**Crystals of space group P-62m that contain germanium: lattice parameter c and mean nearest-neighbour distance**

The table lists lattice parameter c and mean nearest-neighbour distance for 7 crystals of space group P-62m that contain germanium, calculated with AM05 in VASP. Unlike the other columns, mean atomic mass is fixed by the formula.

| crystal | c (Å) | mean atomic mass (u) | mean nearest-neighbour distance (Å) |
|---|---|---|---|
| TiCoGe | 3.728 | 59.8 | 2.44 |
| Ti3Pd3Si2Ge | 3.741 | 65.7 | 2.50 |
| Ti3Ir3Si2Ge | 3.858 | 94.3 | 2.49 |
| NiPdGe | 2.923 | 79.2 | 2.48 |
| Pd2Ge | 3.372 | 95.2 | 2.52 |
| MnPdGe | 3.009 | 78.0 | 2.55 |
| Ti3Co3Si2Ge | 3.736 | 49.9 | 2.39 |

No clear link between mean nearest-neighbour distance and lattice parameter c appears in these data. Mean lattice parameter c: 3.766 Å for the 4 crystals that contain titanium, 3.101 Å for the rest.